**Computed band gaps for crystals that contain oxygen**

The band gaps of 8 crystals that contain oxygen were computed at the LAK level with VASP. The table below gives the results. Before these calculations, the structures were relaxed with PBEsol. No calculation was needed for the mean atomic mass, which followed from the formula.

| crystal | mean atomic mass (u) | band gap (eV) |
|---|---|---|
| ZrNbO4 (P-4m2) | 41 | 0.0 |
| AlPO4 (P3_121) | 20 | 6.2 |
| WO3 (P6/mmm) | 58 | 1.0 |
| Sr2CuO3 (Immm) | 48 | 0.0 |
| SrHf2PbO6 (P4/mmm) | 75 | 3.8 |
| TaAlO4 (P2/c) | 45 | 4.4 |
| TiTaNb2O8 (Pmmm) | 45 | 0.0 |
| FeCoO2 (P4/mmm) | 37 | 0.0 |

Across the entries, the mean atomic mass and the band gap varied without a clear pattern between them.